## Computed values of lattice parameter b and mean nearest-neighbour distance, crystals of space group Pm that contain arsenic

We ran PET-MAD-S 1.6+D3(BJ) calculations in UPET 0.3.1 for 12 crystals of space group Pm that contain arsenic. The table gives the resulting lattice parameter b and mean nearest-neighbour distance for each of them.

| crystal | b (Å) | mean nearest-neighbour distance (Å) |
|---|---|---|
| Ga10SbAsP8 | 3.8866 | 2.3603 |
| AlGa3SbAs2P | 4.0248 | 2.4309 |
| Ti2AsPCl2 | 3.4529 | 2.4413 |
| Al5GaAs6 | 3.9977 | 2.4451 |
| Al3Ga2InAs6 | 4.0384 | 2.4549 |
| Al3GaInAs5 | 4.0490 | 2.4559 |
| Al2Ga2BiAs3 | 4.0861 | 2.4851 |
| Al2In2SbAs2P | 4.1796 | 2.4909 |
| Al5GaSb3As3 | 4.1527 | 2.5214 |
| In4AsP3 | 4.1794 | 2.5532 |
| In3SbAsP | 4.3358 | 2.6085 |
| Bi2SbAsTe5Se | 4.2390 | 2.9408 |

On the whole, a larger lattice parameter b tends to come with a larger mean nearest-neighbour distance. Ga10SbAsP8 and Ti2AsPCl2 go against this tendency. With a lattice parameter b of 3.8866 Å, Ga10SbAsP8 is above Ti2AsPCl2 (3.4529 Å), while the mean nearest-neighbour distance of Ga10SbAsP8, 2.3603 Å, is smaller than that of Ti2AsPCl2, 2.4413 Å. Of all crystals here, Ti2AsPCl2 comes out with the smallest lattice parameter b, 3.4529 Å. At the other end is In3SbAsP, with 4.3358 Å.